## Results for crystals of two elements: product of resistivity and mean free path, Drude plasma energy and density

This table gives computed product of resistivity and mean free path, Drude plasma energy and density for 7 crystals of two elements. The calculations used PBEsol as implemented in VASP 6.6.1.

```
crystal  structure  resistivity × mean free path (×10⁻¹⁶ Ω m²)  Drude plasma energy (eV)  density (g/cm³)
Al3Cu       I4/mmm                                       6.156                    10.452              4.1
TiMo          Cmmm                                       5.308                     7.211              7.8
SrPd5       P6/mmm                                       9.779                     4.726              9.5
NiRu     CsCl type                                       4.661                     7.463             11.1
Ti2W3       I4/mmm                                       7.191                     5.279             13.6
TiW2          Fmmm                                       6.144                     6.861             14.7
NbAu2       I4/mmm                                      12.855                     3.946             15.8
```

We observe an inverse trend between the density and the Drude plasma energy. Exceptions may occur. An exception appears for TiW2 and SrPd5. Their densities are 14.7 g/cm³ and 9.5 g/cm³, so the density of TiW2 is higher. Their Drude plasma energies are 6.861 eV and 4.726 eV, so the Drude plasma energy of TiW2 is higher. Among these crystals, the density is highest for NbAu2 (15.8 g/cm³). It is lowest for Al3Cu (4.1 g/cm³).